Ionisation energy and minimum direct gap of single layers

We list 8 single layers in the table below. Each row shows the ionisation energy and minimum direct gap of one crystal. These values were computed with HSE06 in the unnamed plane-wave code. The geometries come from an earlier relaxation with PBE, a separate method.

| crystal | ionisation energy (eV) | minimum direct gap (eV) |
|---|---|---|
| ZnPb2O3 | 4.999 | 3.3 |
| ZnGe2O3 | 5.419 | 3.1 |
| ZnSn2O3 | 5.493 | 3.1 |
| Sc2SnTe4 | 5.536 | 1.6 |
| GeSeS | 6.309 | 0.8 |
| ZrSeS | 6.430 | 1.4 |
| SnSeS | 6.747 | 1.7 |
| V2O5 | 9.898 | 4.0 |

- The largest minimum direct gap belongs to V2O5. The smallest minimum direct gap belongs to GeSeS.
- No clear link between the minimum direct gap and the ionisation energy appears in this table.
- The 4 crystals that contain oxygen have a mean minimum direct gap of 3.4 eV. The remaining crystals have a mean of 1.4 eV.